## Crystals of three elements: bulk modulus, longitudinal speed of sound and Poisson's ratio

The following table holds calculated bulk modulus, longitudinal speed of sound and Poisson's ratio for 15 crystals of three elements. UPET 0.3.1 was used with PET-OMat-S for all of them.

```
crystal      structure  bulk modulus (GPa)  longitudinal speed of sound (km/s)  Poisson's ratio
HgCdSe2          P-4m2                  42                               3.081           0.3501
In2SeN            R-3m                  87                               4.373           0.3101
MoP2O8            Pnnm                  91                               6.729           0.3231
Cu2AuSn         P4/mmm                 104                               3.392           0.4094
HfAlPd    half-Heusler                 108                               3.728           0.4551
LiCo2O4           Imma                 121                               6.440           0.2967
Ti2VPt         Heusler                 155                               4.884           0.3509
MnFeCo2         P4/mmm                 159                               5.872           0.2620
Al2CoNi         P4/mmm                 163                               6.472           0.3192
TaNb3P4             Cc                 189                               6.680           0.2562
Ni7RuSi4          C2/m                 206                               6.299           0.3417
Zr3NbC4          Pm-3m                 231                               8.150           0.2091
CdIr3N           Pm-3m                 233                               4.417           0.3731
NiPt3W              Cm                 255                               4.527           0.3312
Ti5CN4            Immm                 267                               9.688           0.2386
```

Compare the longitudinal speed of sound with the Poisson's ratio. Where the longitudinal speed of sound is higher, the Poisson's ratio tends to be lower. Compare MoP2O8 with MnFeCo2. MoP2O8 has a longitudinal speed of sound of 6.729 km/s, MnFeCo2 one of 5.872 km/s. Still, MoP2O8 has a higher Poisson's ratio, with 0.3231 against 0.2620. The Poisson's ratio ranges from 0.2091 for Zr3NbC4 to 0.4551 for HfAlPd.